Here is what I got for 8 films with (100) faces that contain oxygen. The table lists their mean nearest-neighbour distance, electron affinity, band gap and surface energy, all calculated with r2SCAN in VASP.

```
crystal         crystal structure    film  mean nearest-neighbour distance (Å)  electron affinity (eV)  band gap (eV)  surface energy (J/m²)
LiGaO2(100)                Pna2_1   8.1 Å                               1.8069                    3.47            2.4                   1.50
GeSnO4(100)                 I-4m2   3.9 Å                               1.8600                    5.13            2.8                   0.88
TaAlO4(100)                  C2/m  17.4 Å                               1.8606                    3.63            4.2                   1.69
ZrHfTi2O8(100)               Imm2  10.1 Å                               1.9198                    5.30            2.1                   1.08
ZrO2(100)                    C2/m  12.6 Å                               2.0031                    2.65            4.8                   0.98
SnO2(100)                    Pbcn   7.1 Å                               2.0055                    6.47            1.8                   1.92
Sr2TiSnO6(100)             P4/mbm   8.5 Å                               2.0390                    3.65            2.8                   1.28
PbO2(100)                  rutile  10.0 Å                               2.1450                    7.33            0.6                   0.95
```

ZrO2(100) has the largest band gap in the table at 4.8 eV, and PbO2(100) has the smallest band gap at 0.6 eV. I see a tendency for a larger electron affinity to come with a smaller band gap, with a few entries that don't follow it. I'd point to GeSnO4(100) and LiGaO2(100) as one exception. The electron affinity is 5.13 eV for GeSnO4(100) and 3.47 eV for LiGaO2(100), while the band gap is 2.8 eV for GeSnO4(100) and 2.4 eV for LiGaO2(100), so the band gap of GeSnO4(100) is larger despite its larger electron affinity.